**Calculated bulk modulus, mean nearest-neighbour distance and shear modulus for crystals of space group Cm**

What follows is a table of 10 crystals of space group Cm. For each, the bulk modulus, mean nearest-neighbour distance and shear modulus come from calculations with PET-OMAD-S, carried out in UPET 0.3.1.

| crystal | bulk modulus (GPa) | mean nearest-neighbour distance (Å) | shear modulus (GPa) |
|---|---|---|---|
| Zr2TaNbN4 | 266.0 | 2.2021 | 149 |
| ScIn5N6 | 132.4 | 2.1352 | 47 |
| Ga3B3Sb4As2 | 75.2 | 2.2761 | 44 |
| Zn5HgSe2S4 | 68.3 | 2.3556 | 28 |
| Al5SbAs3P | 65.8 | 2.4443 | 35 |
| Zn3CdTeSe2S | 57.8 | 2.4376 | 23 |
| Al5InSb5As | 50.9 | 2.6132 | 26 |
| BeCd4Te3Se2 | 46.6 | 2.5512 | 17 |
| SbAs3Te5Se | 38.8 | 2.8066 | 19 |
| Ge3Sn2Te4Se | 37.3 | 2.8205 | 22 |

Of all the crystals in the table, Ge3Sn2Te4Se has the largest mean nearest-neighbour distance, at 2.8205 Å, and ScIn5N6 has the smallest, at 2.1352 Å. The mean nearest-neighbour distance and the bulk modulus are broadly linked in an inverse way, in that crystals with a larger mean nearest-neighbour distance mostly show a lower bulk modulus. Compare Zr2TaNbN4 and ScIn5N6: the mean nearest-neighbour distance is larger for Zr2TaNbN4 (2.2021 Å, against 2.1352 Å), while the bulk modulus is higher (266.0 GPa, against 132.4 GPa).